Crystals of space group P4mm: formation energy and volume per atom

Calculated values (SevenNet-l3i5, SevenNet 0.13.0) of the formation energy and volume per atom for 19 crystals of space group P4mm follow.

```
crystal	formation energy (eV/atom)	volume per atom (Å³)
SrZrO3	-3.20	14.9
Ba3ZrTi2O9	-3.12	14.0
BaSrTi2O6	-3.12	12.9
HfTiPb2O6	-2.44	13.9
CsNbO3	-2.39	18.9
Sr2TiPbO6	-2.38	15.1
HfTiRu2O8	-1.90	9.9
Ba3ZrTi2S9	-1.68	23.8
Ba3ZrTi2Se9	-1.49	27.7
SrZrPd4Si4	-0.71	17.6
Ba2VBiN4	-0.47	18.2
Ni3Pt2MoSi6	-0.44	13.2
CoNiPd2Si4	-0.35	12.9
WMoSi3Ge	-0.32	14.1
TaWSi3Ge	-0.28	14.5
WMoSi2Ge2	-0.22	14.5
CuPtIrRu	-0.04	14.2
Mn2Cu2SbAs	0.01	15.6
Mn3Co3Sn2	0.07	13.5
```

The highest formation energy in the table belongs to Mn3Co3Sn2 (0.07 eV/atom), the lowest to SrZrO3 (-3.20 eV/atom). Volume per atom does not follow formation energy in any clear way across these crystals. Formation energy grows steadily down the group: Ba3ZrTi2O9 -3.12 eV/atom, Ba3ZrTi2S9 -1.68 eV/atom, Ba3ZrTi2Se9 -1.49 eV/atom.

Some of these crystals exist only on paper. Calculations of this kind cannot tell which ones can be made.